The data set contains 20 crystals of two elements. For each, the degree of spin polarisation near the Fermi level, maximum atomic spin moment and Fermi velocity were calculated with PBEsol, using FLEUR MaX-R8.1. Prior to these calculations, all structures had been relaxed using PBE.

| crystal | structure | degree of spin polarisation (%) | max. spin moment of an atom (μB) | mean Fermi velocity (×10⁵ m/s) |
|---|---|---|---|---|
| HoAs | rock salt | 97.27 | 3.7 | 0.30 |
| LaNd | R-3m | 82.69 | 3.5 | 0.69 |
| NiPd | WC type | 82.15 | 0.9 | 2.08 |
| Ni3Au | Cu3Au type | 78.34 | 0.6 | 2.13 |
| NiAu | WC type | 71.06 | 0.5 | 2.39 |
| Ni3Pd | Cu3Au type | 78.26 | 0.7 | 2.54 |
| CoRh | C2/m | 5.83 | 1.8 | 2.58 |
| Mn2Pt | Immm | 35.74 | 3.5 | 2.84 |
| NiPt3 | Cu3Au type | 41.61 | 0.7 | 2.90 |
| Fe2Pt | CdI2 type | 65.44 | 2.8 | 2.94 |
| CoRh | CsCl type | 73.11 | 2.1 | 2.97 |
| FeNi | C2/m | 61.71 | 2.7 | 3.04 |
| FeCu | I4_1/amd | 55.88 | 2.4 | 3.09 |
| CoCu | WC type | 66.33 | 1.6 | 3.11 |
| MnCu | R-3m | 23.46 | 2.5 | 3.16 |
| CrH2 | fluorite | 17.12 | 0.8 | 3.25 |
| FeSi | NiAs type | 0.38 | 0.8 | 3.59 |
| CoPt | R-3m | 65.79 | 1.9 | 3.82 |
| MnPd | R-3m | 53.81 | 3.8 | 4.86 |
| MnGa | P4/mmm | 28.65 | 2.5 | 5.04 |

As a tendency, the Fermi velocity is lower for crystals whose degree of spin polarisation near the Fermi level is higher. CoPt and CoRh (C2/m) run against the tendency: with a degree of spin polarisation near the Fermi level of 65.79 % against 5.83 %, CoPt has the higher degree of spin polarisation near the Fermi level, whereas its Fermi velocity, 3.82 ×10⁵ m/s against 2.58 ×10⁵ m/s, is higher. Within the table, the degree of spin polarisation near the Fermi level is highest for HoAs, at 97.27 %, and lowest for FeSi, at 0.38 %.